In the table that follows, 6 point defects in crystals that contain sulfur are listed together with their maximum gap near the Fermi level, maximum atomic spin moment and distance to the site's neighbours. These values were not measured but calculated, with r2SCAN+D3(BJ) in the unnamed plane-wave code.

\begin{tabular}{lrrrrr}
\hline
crystal & crystal structure & defect & max. gap near the Fermi level (eV) & max. spin moment of an atom (μB) & mean distance to neighbours (Å) \\
\hline
SiS2 & P2\_1/c & 12.5\% In & 2.99 & 0.259 & 2.47 \\
S & P3\_221 & Li-doped, cell of 27 atoms & 1.04 & 0.193 & 2.51 \\
Mo2SBr2 & Cmcm & Te-doped, cell of 30 atoms & 0.83 & 0.365 & 2.77 \\
SnS2 & R-3m & Ir-doped, cell of 36 atoms & 1.18 & 0.394 & 2.39 \\
AlS & P6\_3mc & Sb-doped, cell of 48 atoms & 0.61 & 0.197 & 2.57 \\
Bi2Te2S & R-3m & Si-doped, cell of 35 atoms & 0.23 & 0.274 & 2.97 \\
\hline
\end{tabular}

The largest distance to the site's neighbours in the table was that of Si-doped Bi2Te2S, 2.97 Å, and the smallest was that of Ir-doped SnS2, 2.39 Å. The maximum gap near the Fermi level and the distance to the site's neighbours largely ran against each other: a larger maximum gap near the Fermi level usually came with a smaller distance to the site's neighbours. This did not hold for SiS2 with 12.5% In and Ir-doped SnS2. The maximum gap near the Fermi level of SiS2 with 12.5% In was larger (2.99 eV against 1.18 eV), while its distance to the site's neighbours was larger (2.47 Å against 2.39 Å).